Computed maximum atomic spin moments for a set of crystals that contain sulfur

The table lists the maximum atomic spin moments of 6 crystals that contain sulfur, calculated with r2SCAN in Quantum ESPRESSO 7.5. The geometries were taken from a prior relaxation with rev-vdW-DF2. The column of mean atomic mass is obtained directly from the composition.

| crystal | structure | max. spin moment of an atom (μB) | mean atomic mass (u) |
|---|---|---|---|
| TiReS4 | P-3m1 | 0.01 | 60 |
| ReWS4 | P-6m2 | 0.68 | 83 |
| V2WMoS8 | P-6m2 | 0.99 | 53 |
| VMoS4 | P-6m2 | 0.99 | 46 |
| CrS2 | Fd-3m | 2.55 | 39 |
| CrS2 | CdI2 type | 2.55 | 39 |

Crystals with a larger maximum atomic spin moment tend to have a lower mean atomic mass. The trend does not hold for ReWS4 relative to TiReS4: maximum atomic spin moment 0.68 μB against 0.01 μB, mean atomic mass 83 u against 60 u. The crystal with the larger maximum atomic spin moment thus has the higher mean atomic mass.